# Shear modulus and maximum zone-centre phonon frequency without LO shift of crystals that contain cadmium

The table below lists the shear modulus and maximum zone-centre phonon frequency without LO shift of 6 crystals that contain cadmium, as calculated with MACE-MPA-0 in MACE 0.3.16. The mean atomic mass listed here is derived from the formula, not computed by the workflow.

```
crystal       structure  shear modulus (GPa)  mean atomic mass (u)  max. phonon at Γ, no LO shift (cm⁻¹)
CdSnS3              R-3                14.94                 65.46                                 312.0
Cd2Pb3Te4Se        R-3m                15.85                143.58                                 129.7
Cd2AgH3O         P4/mmm                16.52                 50.24                                 753.3
Mg2ZnCdS4            Pm                19.96                 44.33                                 326.9
ZnCdSeO      I2_12_12_1                20.84                 68.19                                 408.7
Zn3Cd2Se2S3         R3m                20.95                 67.51                                 304.8
```

The values for shear modulus and maximum zone-centre phonon frequency without LO shift appear unrelated in this table. The highest shear modulus in this set belongs to Zn3Cd2Se2S3 (20.95 GPa), and the lowest shear modulus belongs to CdSnS3 (14.94 GPa).